# Calculated formation energy, density and mean nearest-neighbour distance of crystals of two elements

This table holds calculated formation energy, density and mean nearest-neighbour distance for 9 crystals of two elements, obtained with PET-OMAD-S in UPET 0.3.1.

```
crystal              formation energy (eV/atom)  density (g/cm³)  mean nearest-neighbour distance (Å)
Li2Mg (I4/mmm)                           -0.039            1.068                               2.9177
AlN (R3m)                                -1.481            3.245                               1.8936
Ba3Li (Fm-3m)                             0.102            3.653                               3.9545
YB6 (Pm-3m)                              -0.402            3.772                               1.8159
Si2Sn (Imma)                              0.103            4.027                               2.4329
V3Sn (Pm-3n)                             -0.108            7.676                               2.5211
Ta2C (R-3m)                              -0.560           15.040                               2.1628
Ta2N (P-31m)                             -1.081           15.887                               2.1365
CdPt2 (cubic Laves)                      -0.169           16.219                               2.7813
```

- Where the formation energy was higher, the mean nearest-neighbour distance was usually larger too.
- A counterexample was YB6 compared with Ta2N. Its formation energy of -0.402 eV/atom exceeded the -1.081 eV/atom of Ta2N, but its mean nearest-neighbour distance of 1.8159 Å was smaller than the 2.1365 Å of Ta2N.
- Of all entries, the formation energy was highest for Si2Sn (0.103 eV/atom) and lowest for AlN (-1.481 eV/atom).
- With almost equal formation energy (0.102 eV/atom for Ba3Li, 0.103 eV/atom for Si2Sn), the two differed clearly in mean nearest-neighbour distance, at 3.9545 Å and 2.4329 Å.